The table below lists the maximum gap near the Fermi level and maximum atomic spin moment of 8 point defects in crystals that contain barium. All values were calculated with LDA in SIESTA. These calculations start from crystal structures that had been relaxed with r2SCAN.

| crystal | crystal structure | defect | max. gap near the Fermi level (eV) | max. spin moment of an atom (μB) |
|---|---|---|---|---|
| BaWO4 | I4_1/a | Cs-doped, cell of 24 atoms | 4.519 | 0.1 |
| Ba3SiO5 | I4/mcm | B-doped, cell of 72 atoms | 3.562 | 0.1 |
| BaClF | P4/nmm | Se-doped, cell of 24 atoms | 4.438 | 0.8 |
| Ba2ZnN2 | I4/mmm | O interstitial, cell of 26 atoms | 0.476 | 0.3 |
| Ba3MgNb2O9 | P-3m1 | Ba vacancy (site 1 of 2), cell of 29 atoms | 2.444 | 0.4 |
| BaC2S2N2 | C2/c | N vacancy, cell of 27 atoms | 2.391 | 0.6 |
| Ba2TaBiO6 | R-3 | W-doped, cell of 40 atoms | 1.961 | 0.6 |
| Ba3V2O8 | R-3m | Hf-doped, cell of 26 atoms | 3.356 | 0.4 |

The maximum gap near the Fermi level ranges from 0.476 eV for the O interstitial in Ba2ZnN2 to 4.519 eV for Cs-doped BaWO4. We find no clear connection between maximum atomic spin moment and maximum gap near the Fermi level among these crystals.